**Computed change in volume per atom and substitution energy across point defects in crystals that contain aluminium**

Calculated values of change in volume per atom and substitution energy are given for 9 point defects in crystals that contain aluminium. The calculations used PET-OMAD-S+D3(BJ) in UPET.

```
crystal,crystal structure,defect,change in volume (%),substitution energy (eV)
Al3BAs4,Amm2,"Zn-doped, cell of 32 atoms",2.28,-1.352
AlInAs2,P3m1,"Si-doped, cell of 36 atoms",-0.32,1.055
Al3Ga2InAs3P3,Cm,"S-doped, cell of 36 atoms",0.04,-0.744
AlGa2As2P,Imm2,"Se-doped, cell of 30 atoms",0.19,-0.427
AlP,zinc blende,"Mg-doped, cell of 32 atoms",1.12,0.973
InAlN2,P3m1,"Si-doped, cell of 36 atoms",-3.16,-3.446
Al5In2Sb6As,Cm,"Ga-doped, cell of 28 atoms",-0.16,-0.056
AlInAsP,P3m1,"Ga-doped, cell of 36 atoms",-0.03,0.242
AlBAs2,R3m,"Si-doped, cell of 28 atoms",-1.16,1.158
```

In this table the substitution energy and the change in volume per atom show no clear relation. Values of substitution energy range from -3.446 eV for Si-doped InAlN2 to 1.158 eV for Si-doped AlBAs2.

The pure elements serve as the reservoir for exchanged atoms, and all defects are neutral.